The values of minimum direct gaps in this table are calculated, not measured. They come from HSE06 runs in VASP 6.6.1 for 10 crystals of space group Pmm2. The crystal structures had been relaxed with PBEsol before these calculations. The column of mean atomic mass comes from the formula, not from the calculations.

| crystal | mean atomic mass (u) | minimum direct gap (eV) |
|---|---|---|
| Al4SbAs2P | 51.3 | 1.4 |
| ScNbPb2O6 | 64.8 | 3.5 |
| BaHf2PbO6 | 79.8 | 5.0 |
| Ta2O5 | 63.1 | 4.1 |
| ZnHgTeSe | 118.1 | 0.7 |
| KLaHf2O6 | 63.1 | 5.4 |
| Al5GaAs6 | 54.5 | 2.1 |
| MgZnTeSe | 74.1 | 2.2 |
| Sr2ScTaO6 | 49.7 | 2.9 |
| Sr2ZrPbO6 | 57.0 | 2.8 |

No clear link between minimum direct gap and mean atomic mass appears here. The minimum direct gap ranges from 0.7 eV for ZnHgTeSe to 5.4 eV for KLaHf2O6.